Here we look at 8 crystals of space group P-31m that contain tin. For each one, the lattice parameter c and volume per atom were computed with PBEsol, using GPAW 26.7.0, and the results are collected in the table.

\begin{tabular}{lrr}
\hline
crystal & c (Å) & volume per atom (Å³) \\
\hline
Zr10AlSi6Sn & 5.638 & 18.41 \\
Zr10AlIn6Sn & 5.847 & 21.34 \\
MgSn2Br6 & 6.293 & 30.62 \\
Zr10AlSnPb6 & 5.905 & 21.88 \\
CuAuSn2 & 5.257 & 20.50 \\
Zr10AlGaSn6 & 5.823 & 20.77 \\
Zr10AlCd6Sn & 5.779 & 20.97 \\
AuPdSn2 & 5.604 & 20.93 \\
\hline
\end{tabular}

There is a tendency here, though not a strict law. A larger lattice parameter c generally goes with a larger volume per atom. The trend breaks for Zr10AlSi6Sn and CuAuSn2: Zr10AlSi6Sn has a larger lattice parameter c (5.638 Å, against 5.257 Å for CuAuSn2), but the volume per atom of Zr10AlSi6Sn is smaller, at 18.41 Å³ against 20.50 Å³. The 5 crystals that contain zirconium have a mean volume per atom of 20.67 Å³. For the others the mean is 24.02 Å³. Start by finding the ends of the range. MgSn2Br6 has the largest volume per atom in the table, 30.62 Å³, and Zr10AlSi6Sn has the smallest volume per atom, 18.41 Å³.